Mean nearest-neighbour distance, bulk modulus and formation energy of crystals of space group P-3m1

This table lists the mean nearest-neighbour distance, bulk modulus and formation energy of 10 crystals of space group P-3m1, calculated with rVV10 in the unnamed plane-wave code.

```
crystal      mean nearest-neighbour distance (Å)  bulk modulus (GPa)  formation energy (eV/atom)
Zr2Te3Se                                   2.852                29.4                       -0.95
MgGe2Br6                                   2.811                21.3                       -1.18
Sc4GeTe7                                   2.921                32.9                       -0.96
PtSn3Se8                                   2.732                39.5                       -0.31
ZnCdC2N4                                   1.504                99.6                       -0.03
Sc2Ge2Se3S2                                2.715                44.4                       -1.10
PtSn3Te8                                   3.001                47.2                       -0.17
PtTeSe                                     2.665                54.6                       -0.32
WMoTe4                                     2.767                40.6                       -0.08
CdGe2I6                                    3.051                19.8                       -0.78
```

- Crystals with a higher bulk modulus tend to have a smaller mean nearest-neighbour distance, although the relation is not strict.
- One case that departs from this is PtSn3Te8, whose bulk modulus of 47.2 GPa exceeds the 21.3 GPa of MgGe2Br6, while its mean nearest-neighbour distance of 3.001 Å is larger than the 2.811 Å of MgGe2Br6.
- Of the crystals listed, CdGe2I6 has the largest mean nearest-neighbour distance (3.051 Å) and ZnCdC2N4 the smallest (1.504 Å).